The table lists 10 oxygen vacancies with their maximum shift of a host atom, outward shift of the neighbours and defect formation energy. Every value comes from my MACE-MPA-0 calculations in MACE.

| crystal | crystal structure | defect | max. shift of a host atom (Å) | mean outward shift of neighbours (Å) | defect formation energy (eV) |
|---|---|---|---|---|---|
| K2TaNbO6 | P4mm | O vacancy (next to 1 Ta), cell of 29 atoms | 0.258 | 0.3 | 4.9 |
| In4Te3O3 | Cm | O vacancy (site 3 of 3), cell of 29 atoms | 0.774 | 0.2 | 3.0 |
| ZnCdO2 | P4/mmm | O vacancy (next to 4 Cd and 2 Zn), cell of 31 atoms | 0.155 | 0.0 | 3.3 |
| MgZn3O4 | Pm-3m | O vacancy (next to 2 Mg and 4 Zn), cell of 31 atoms | 0.152 | -0.1 | 5.3 |
| AlGa3GeO8 | Cm | O vacancy (site 4 of 8), cell of 25 atoms | 0.397 | -0.1 | 4.5 |
| Ba2PdO3 | Immm | O vacancy (next to 2 Pd), cell of 29 atoms | 0.151 | -0.1 | 2.7 |
| LaP3O9 | C222_1 | O vacancy (site 4 of 5), cell of 25 atoms | 0.397 | -0.2 | 4.5 |
| Al2SiO5 | P-1 | O vacancy (site 3 of 10), cell of 31 atoms | 0.227 | -0.2 | 6.3 |
| Si2N2O | Cmc2_1 | O vacancy, cell of 29 atoms | 0.246 | -0.2 | 6.1 |
| HfSiGeSnO8 | I-4m2 | O vacancy (3-fold site), cell of 23 atoms | 0.433 | -0.4 | 3.6 |

The O vacancy in In4Te3O3 comes out on top in maximum shift of a host atom at 0.774 Å, while the O vacancy in Ba2PdO3 sits at the bottom with 0.151 Å. Defect formation energy and maximum shift of a host atom don't seem to be connected here in any obvious way.

For the defect energies, atoms are exchanged with the pure elements, and the defects carry no charge.